### Table of crystals of three elements with band gaps

We calculate band gaps for 8 crystals of three elements with M08-SO, running VASP 6.6.1, and list the results below. The structures come from an earlier relaxation with r2SCAN, a different method from the one used here. We take the mean atomic mass from the formula, not from the calculations.

```
crystal           band gap (eV)  mean atomic mass (u)
Sn3Te2Se (P-3m1)          1.830                   115
ZnHgSe2 (Cm)              2.327                   106
Pb3Te2Se (P-3m1)          2.691                   159
CsYO2 (P6_3/mmc)          4.901                    63
YAuO2 (P6_3/mmc)          5.967                    79
YAgO2 (P6_3/mmc)          6.602                    57
YCuO2 (P6_3/mmc)          6.792                    46
LiYO2 (P6_3/mmc)          6.948                    32
```

For the band gap, LiYO2 leads the table with 6.948 eV, and Sn3Te2Se comes last with 1.830 eV. We see a general tendency for a higher mean atomic mass to go with a smaller band gap. Pb3Te2Se and Sn3Te2Se do not fit the tendency. With the higher mean atomic mass (159 u against 115 u), Pb3Te2Se still has the larger band gap (2.691 eV against 1.830 eV).